Calculated effective hole mass, density and minimum direct gap for crystals of three elements

Calculated with PBEsol in VASP, the effective hole mass, density and minimum direct gap of 11 crystals of three elements are listed here.

| crystal | hole mass (mₑ) | density (g/cm³) | minimum direct gap (eV) |
|---|---|---|---|
| KZnAs (P6_3/mmc) | 0.08 | 3.83 | 0.4 |
| KZnSb (P-6m2) | 0.12 | 4.06 | 0.6 |
| Sc5InN6 (P2/m) | 0.41 | 5.13 | 0.4 |
| ScAlN2 (Pm) | 0.46 | 4.24 | 0.6 |
| SrCa4S5 (R-3m) | 0.48 | 2.92 | 2.9 |
| LuSiO (R-3m) | 0.54 | 7.59 | 1.0 |
| Zn4CdS5 (P3m1) | 0.60 | 4.38 | 1.4 |
| LiYS2 (R-3m) | 0.86 | 3.39 | 2.8 |
| La4Ti3O12 (R-3) | 1.22 | 6.46 | 3.0 |
| YTlO3 (R32) | 1.93 | 7.84 | 1.4 |
| GeSnO4 (P312) | 3.25 | 3.45 | 2.5 |

A larger effective hole mass tends to go with a larger minimum direct gap, though not without exceptions. The tendency fails for YTlO3 and SrCa4S5: effective hole mass 1.93 mₑ against 0.48 mₑ, minimum direct gap 1.4 eV against 2.9 eV. The crystal with the larger effective hole mass, YTlO3, has the smaller minimum direct gap. GeSnO4 and La4Ti3O12 are also an exception: GeSnO4 has the larger effective hole mass (3.25 mₑ against 1.22 mₑ), yet its minimum direct gap is smaller (2.5 eV against 3.0 eV). Effective hole mass ranges from 0.08 mₑ for KZnAs to 3.25 mₑ for GeSnO4. The effective hole mass averages 1.73 mₑ among the 4 crystals that contain oxygen and 0.43 mₑ among the rest.